## Density and effective hole mass of crystals that contain niobium

For 6 crystals that contain niobium, the density and effective hole mass given here were computed at the PBEsol level using Quantum ESPRESSO 7.5.

```
crystal	structure	density (g/cm³)	hole mass (mₑ)
Nb2O5	C2/m	4.5	1.940
MgNb2O6	P4_2/mnm	5.0	1.971
NbBO4	I4_1/amd	5.3	1.825
Rb3TaNb2O9	Cm	6.4	1.854
ScNbPb2O6	Amm2	7.9	0.570
NbInPb2O6	P4/mmm	8.7	0.652
```

Of all entries, NbInPb2O6 shows the highest density (8.7 g/cm³). At the other end stands Nb2O5, with 4.5 g/cm³. In general, the effective hole mass falls as the density rises, though not in every case. A case that does not fit is the comparison of MgNb2O6 (density 5.0 g/cm³, effective hole mass 1.971 mₑ) with Nb2O5 (density 4.5 g/cm³, effective hole mass 1.940 mₑ), where the higher density is accompanied by a larger effective hole mass.